## Point defects in crystals that contain phosphorus: calculated change in volume per atom, distance to the site's neighbours and substitution energy

Below are 15 point defects in crystals that contain phosphorus. For each one, unnamed-code calculations at the r2SCAN level give the change in volume per atom, distance to the site's neighbours and substitution energy shown.

| crystal | crystal structure | defect | change in volume (%) | mean distance to neighbours (Å) | substitution energy (eV) |
|---|---|---|---|---|---|
| SrHfP2 | R-3m | Y-doped, cell of 28 atoms | -2.002 | 2.902 | -0.810 |
| BeCdGe2P4 | I-4 | Cu-doped, cell of 40 atoms | -1.947 | 2.266 | 0.421 |
| AlIn5Sb2P4 | P3m1 | S-doped, cell of 36 atoms | -1.310 | 2.623 | -0.686 |
| MgGeP2 | I-42d | Au-doped, cell of 40 atoms | -0.751 | 2.450 | 1.904 |
| In4CdP4S | R3m | Ge-doped, cell of 40 atoms | -0.499 | 2.439 | 1.535 |
| ZnSnP2 | I-42d | Mg-doped, cell of 40 atoms | -0.425 | 2.518 | 0.769 |
| TaNbMo4P6 | Cm | S-doped, cell of 24 atoms | -0.039 | 2.486 | 0.278 |
| Al3GaSb2AsP | Pm | Sn-doped, cell of 32 atoms | 0.030 | 2.636 | 1.409 |
| Ga4In2Sb3P3 | Pmm2 | Sn-doped, cell of 24 atoms | 0.295 | 2.754 | 1.067 |
| GaInAsP | R3m | Si-doped, cell of 28 atoms | 0.590 | 2.492 | 2.055 |
| NaSrIn3P4 | P-43m | Mg-doped, cell of 36 atoms | 0.672 | 2.477 | -0.766 |
| MoP2 | Cmc2_1 | Zr-doped, cell of 36 atoms | 1.905 | 2.598 | -0.500 |
| Ca5P8 | C2/m | K-doped, cell of 26 atoms | 2.033 | 3.183 | 2.908 |
| GaIn3SbP3 | R3m | Sn-doped, cell of 32 atoms | 2.042 | 2.664 | 1.240 |
| Be3P2 | Ia-3 | Mg-doped, cell of 40 atoms | 2.251 | 2.434 | -0.157 |

The substitution energy is highest for K-doped Ca5P8, at 2.908 eV, and lowest for Y-doped SrHfP2, at -0.810 eV. Knowing the change in volume per atom of a crystal here tells you little about its substitution energy. The change in volume per atom is 2.033 % for K-doped Ca5P8 and 2.042 % for Sn-doped GaIn3SbP3, almost equal. The substitution energy, however, is 2.908 eV for K-doped Ca5P8 and 1.240 eV for Sn-doped GaIn3SbP3. All defects are neutral, and their energies refer to atoms exchanged with the pure elements.